### Table of density of states near the Fermi level, lattice parameter a and band gap: crystals of space group F-43m that contain oxygen

This table holds calculated density of states near the Fermi level, lattice parameter a and band gap for 9 crystals of space group F-43m that contain oxygen. The calculations were done in Quantum ESPRESSO 7.5 at the PBEsol level. One column, the mean atomic mass, comes from the formula rather than from the calculations.

```
crystal     DOS within 0.2 eV of the Fermi level (states/eV per atom)  mean atomic mass (u)  a (Å)  band gap (eV)
KSrNbSbO6                                                       0.163                 43.74   8.17           0.00
NaSrNbBiO6                                                      0.175                 50.85   8.29           0.00
KLaTiNbO6                                                       0.207                 41.48   7.89           0.00
LiLaTiNbO6                                                      0.207                 38.26   7.82           0.00
KLaZrNbO6                                                       0.240                 45.81   8.12           0.00
KLaHfNbO6                                                       0.247                 54.54   8.09           0.00
SrHfNbPbO6                                                      0.340                 66.22   8.13           0.00
SrCaScGeO6                                                      0.464                 34.13   7.81           0.00
SrCaScIrO6                                                      0.542                 46.09   7.91           0.00
```

There is a tendency for the mean atomic mass to be higher when the lattice parameter a is larger. Compare KSrNbSbO6 with KLaHfNbO6. The lattice parameter a of KSrNbSbO6 is larger (8.17 Å against 8.09 Å), while its mean atomic mass is lower (43.74 u against 54.54 u), contrary to the tendency.

The largest lattice parameter a in the table belongs to NaSrNbBiO6, at 8.29 Å. The smallest belongs to SrCaScGeO6, at 7.81 Å. Going down a group in the series KLaTiNbO6 7.89 Å, KLaZrNbO6 8.12 Å, KLaHfNbO6 8.09 Å, the lattice parameter a does not change in one direction throughout. The lattice parameter a hardly differs between KLaZrNbO6 (8.12 Å) and SrHfNbPbO6 (8.13 Å), while the mean atomic mass does: 45.81 u for KLaZrNbO6, 66.22 u for SrHfNbPbO6. It should be remembered that not all of these crystals need be makeable. The calculations do not decide this, and some exist only on paper.